## Point defects in crystals that contain magnesium: maximum atomic spin moment and change in volume per atom

For 14 point defects in crystals that contain magnesium, the table gives the maximum atomic spin moment and change in volume per atom that r2SCAN calculations in the unnamed code yield.

```
crystal     crystal structure                      defect  max. spin moment of an atom (μB)  change in volume (%)
Mg2SiSnO6                  R3  Sb-doped, cell of 40 atoms                             0.145                  4.88
MgZnSi2O6                  R3  Sb-doped, cell of 40 atoms                             0.147                  4.57
La2MgHfO6              P2_1/c                     8.33% N                             0.693                  1.08
MgCN2                    R-3m  Ag-doped, cell of 64 atoms                             0.282                  1.15
MgMnMo2N4               P-3m1                       25% C                             3.356                 -1.35
MgRhF6                    R-3  Bi-doped, cell of 32 atoms                             0.630                  3.99
BaMgF4                 Cmc2_1  Cu-doped, cell of 24 atoms                             0.789                 -0.25
MgZnO2                  P-4m2  Cu-doped, cell of 32 atoms                             0.627                 -0.11
MgAl2O4                  Cmcm  Co-doped, cell of 70 atoms                             2.974                  0.53
Mg3ZnO4                 Pm-3m  Cu-doped, cell of 32 atoms                             0.687                  0.15
Mg2TiGeO6                  R3  Ga-doped, cell of 40 atoms                             0.115                  0.69
Mg2SiO4                 P-3m1                    12.5% In                             0.277                  1.94
MgScGaSnN4                 Pm  Si-doped, cell of 32 atoms                             0.221                  4.47
MgMnCr4Se8              F-43m  Co-doped, cell of 28 atoms                             4.361                 -1.46
```

In most cases, a crystal with a larger maximum atomic spin moment shows a smaller change in volume per atom. Bi-doped MgRhF6 runs against this tendency: its maximum atomic spin moment is larger than that of Ga-doped Mg2TiGeO6 (0.630 μB against 0.115 μB), yet its change in volume per atom is larger (3.99 % against 0.69 %). The comparison of La2MgHfO6 with 8.33% N with Cu-doped MgZnO2 shows the same kind of departure. With 0.693 μB against 0.627 μB, La2MgHfO6 with 8.33% N has the larger maximum atomic spin moment, but its change in volume per atom of 1.08 % is larger than that of Cu-doped MgZnO2, which is -0.11 %. Compare Bi-doped MgRhF6 and Cu-doped MgZnO2: the maximum atomic spin moment is 0.630 μB and 0.627 μB, nearly equal, while the change in volume per atom is 3.99 % and -0.11 %.